This section reports the band gaps of 6 crystals that contain caesium. The values were computed at the revPBE+D3(BJ) level using VASP. The structures were not relaxed at the level used here. They were relaxed beforehand with PBEsol. The mean atomic mass is not a calculated result. It follows directly from the chemical formula.

| crystal | structure | band gap (eV) | mean atomic mass (u) |
|---|---|---|---|
| Cs6Br3ClO | R-3c | 2.3 | 98.97 |
| Cs6BrCl3O | R-3c | 2.5 | 90.88 |
| CsBiO3 | cubic perovskite | 0.0 | 77.98 |
| Cs12Br5Cl3O2 | R32 | 2.4 | 96.94 |
| Cs6Cl4O | R-3c | 2.5 | 86.84 |
| Cs6Br4O | R-3c | 2.3 | 103.01 |

The mean atomic mass and the band gap appear to vary independently of each other within this set.